Listed below are the maximum atomic spin moment and gap between filled and empty levels of 9 point defects in crystals that contain oxygen, as calculated using PBEsol and the Quantum ESPRESSO 7.5 code.

```
crystal    crystal structure                                      defect  max. spin moment of an atom (μB)  gap between filled and empty levels (eV)
Na2TaO3                 C2/m                  Pb-doped, cell of 36 atoms                               0.1                                     0.000
SiGeSn2O8                 C2                  Al-doped, cell of 24 atoms                               0.2                                     0.077
K6MgO4                P6_3mc          K-on-Mg antisite, cell of 44 atoms                               0.2                                     0.000
Mg3Zn4O7                 R3m  Zn vacancy (site 1 of 4), cell of 41 atoms                               0.3                                     0.000
Sr2In2O5                Ima2                                       10% P                               0.4                                     0.029
Si2GeSnO8               Cmmm                Si vacancy, cell of 23 atoms                               0.5                                     0.000
SrWO4                 I4_1/a                                     12.5% N                               0.5                                     0.355
Ta3VO10                  P-4  Ta vacancy (4-fold site), cell of 27 atoms                               1.1                                     0.159
MgMnO2                  C2/m                  Fe-doped, cell of 32 atoms                               4.0                                     0.397
```

Crystals with a larger maximum atomic spin moment tend to have a larger gap between filled and empty levels as well. Not all crystals follow this pattern. The maximum atomic spin moment is larger for the Si vacancy in Si2GeSnO8 (0.5 μB) than for Al-doped SiGeSn2O8 (0.2 μB), whereas the gap between filled and empty levels of the Si vacancy in Si2GeSnO8 (0.000 eV) is smaller than that of Al-doped SiGeSn2O8 (0.077 eV).